**Density and volume per atom across crystals that contain molybdenum**

We ran PET-OMat-S+D3(BJ) in UPET on 16 crystals that contain molybdenum. What came out is the density and volume per atom you see in the table. The mean atomic mass isn't a calculated result. It follows straight from the formula.

| crystal | mean atomic mass (u) | density (g/cm³) | volume per atom (Å³) |
|---|---|---|---|
| WMoTe3S (Cm) | 115.8 | 8.451 | 22.747 |
| MoTeS (Cm) | 85.2 | 6.684 | 21.167 |
| WMoTeSe3 (P3m1) | 107.4 | 8.514 | 20.943 |
| MoTeS (R3m) | 85.2 | 6.954 | 20.345 |
| WMo3Se8 (Imm2) | 92.0 | 7.700 | 19.829 |
| W3MoTe2S6 (Pm) | 91.3 | 7.763 | 19.520 |
| WMoSe3S (P2_1/m) | 91.5 | 7.855 | 19.335 |
| WMoSe3S (Pmn2_1) | 91.5 | 7.884 | 19.264 |
| W2Mo2Se5S3 (P3m1) | 87.6 | 7.679 | 18.933 |
| W3MoSe4S4 (Pm) | 91.0 | 8.046 | 18.773 |
| W3MoSe4S4 (Cm) | 91.0 | 8.060 | 18.742 |
| Mo2SeS3 (P2_1/m) | 61.2 | 5.620 | 18.077 |
| Mo2SeS3 (Pmm2) | 61.2 | 5.636 | 18.024 |
| WMo2S6 (Cm) | 63.1 | 5.980 | 17.527 |
| HfMoO5 (Pm) | 50.6 | 6.188 | 13.587 |
| HfAlGaMoO8 (Cm) | 41.6 | 5.566 | 12.408 |

Now compare the mean atomic mass with the density. A higher mean atomic mass mostly comes with a higher density. But look at WMo3Se8 and W3MoSe4S4 (Cm). WMo3Se8 has the higher mean atomic mass, 92.0 u against 91.0 u. Yet its density is lower: 7.700 g/cm³ against 8.060 g/cm³. WMo3Se8 is less dense than W3MoSe4S4 (Cm), although its atoms weigh more. The reason is the volume per atom: 19.829 Å³ for WMo3Se8, 18.742 Å³ for W3MoSe4S4 (Cm). Density is mass over that volume.